## Films with (11-20) faces that contain nitrogen: band gap and surface energy

Each row of the table is one of 20 films with (11-20) faces that contain nitrogen, and the columns give the band gap and surface energy. All values come from calculations with r2SCAN, run in VASP.

| crystal | crystal structure | film | band gap (eV) | surface energy (J/m²) |
|---|---|---|---|---|
| WN2(11-20) | P-6m2 | 5.8 Å | 0.00 | 3.7 |
| TiAlN2(11-20) | R-3m | 4.3 Å | 0.00 | 3.2 |
| NbN(11-20) | WC type | 8.8 Å | 0.00 | 3.2 |
| Zr2CN(11-20) | R-3m | 8.2 Å | 0.00 | 3.1 |
| Sc3AlN4(11-20) | R-3m | 7.8 Å | 0.57 | 2.9 |
| ZrHfTiN3(11-20) | P3m1 | 6.3 Å | 0.00 | 2.9 |
| Hf3N2(11-20) | R-3m | 6.4 Å | 0.00 | 2.7 |
| ZrHfN2(11-20) | P-6m2 | 4.7 Å | 0.00 | 2.6 |
| Ta2CN(11-20) | P3m1 | 4.8 Å | 0.00 | 1.6 |
| AlBN2(11-20) | P3m1 | 7.1 Å | 2.96 | 1.2 |
| Ca2BrN(11-20) | R-3m | 5.5 Å | 0.86 | 1.0 |
| Al2InPN2(11-20) | P3m1 | 6.9 Å | 0.82 | 0.9 |
| Ga2In2AsN3(11-20) | R3m | 7.1 Å | 0.60 | 0.8 |
| ScCu2N2Cl(11-20) | P-6m2 | 4.8 Å | 0.00 | 0.7 |
| CaCN2(11-20) | R-3m | 3.7 Å | 4.00 | 0.6 |
| In3AsPN(11-20) | P3m1 | 7.9 Å | 0.84 | 0.4 |
| CdSiSbN(11-20) | P3m1 | 3.9 Å | 1.84 | 0.4 |
| Ga2PN(11-20) | P3m1 | 3.5 Å | 2.62 | 0.4 |
| NaCNO(11-20) | R3m | 5.2 Å | 5.05 | 0.3 |
| ScBN2(11-20) | P3m1 | 9.1 Å | 1.32 | -2.0 |

There is a tendency, with some exceptions, for the band gap to be smaller in crystals where the surface energy is higher. Sc3AlN4(11-20) and ScCu2N2Cl(11-20) go against this tendency. The surface energy of Sc3AlN4(11-20) (2.9 J/m²) is higher than that of ScCu2N2Cl(11-20) (0.7 J/m²), yet its band gap (0.57 eV) is larger than the band gap of ScCu2N2Cl(11-20) (0.00 eV). The 4 crystals that contain carbon have a mean band gap of 2.26 eV, and the others one of 0.78 eV.